Net spin moments per atom across crystals that contain vanadium

We calculated net spin moments per atom for 13 crystals that contain vanadium with r2SCAN, using VASP 6.6.1. The table gives the results. The calculations use structures relaxed with PBE+U. Mean atomic masses follow from the chemical formulas and are not results of the calculations.

| crystal | structure | net moment per atom (μB) | mean atomic mass (u) |
|---|---|---|---|
| SrVFeF10 | Pc | 0.00 | 30 |
| VCrBeO4 | P2_1/c | 0.00 | 25 |
| NbVO2F3 | P-1 | 0.00 | 33 |
| LuVTeO6 | P-31c | 0.00 | 50 |
| KV2BiO6 | P4mm | 0.00 | 45 |
| Cs2V6O13 | C2/m | 0.00 | 37 |
| LiVSbO4 | P4_322 | 0.14 | 35 |
| CsVTlO3 | Cmcm | 0.17 | 73 |
| VMnCoO4 | C2/m | 0.29 | 33 |
| V2Zn2CrO8 | Cmce | 0.31 | 32 |
| V4Bi2O9 | Pbam | 0.53 | 51 |
| VMnBiO5 | P-1 | 0.62 | 49 |
| V5BO9 | Cmc2_1 | 0.67 | 27 |

Across these crystals, the mean atomic mass gives no clear indication of the net spin moment per atom.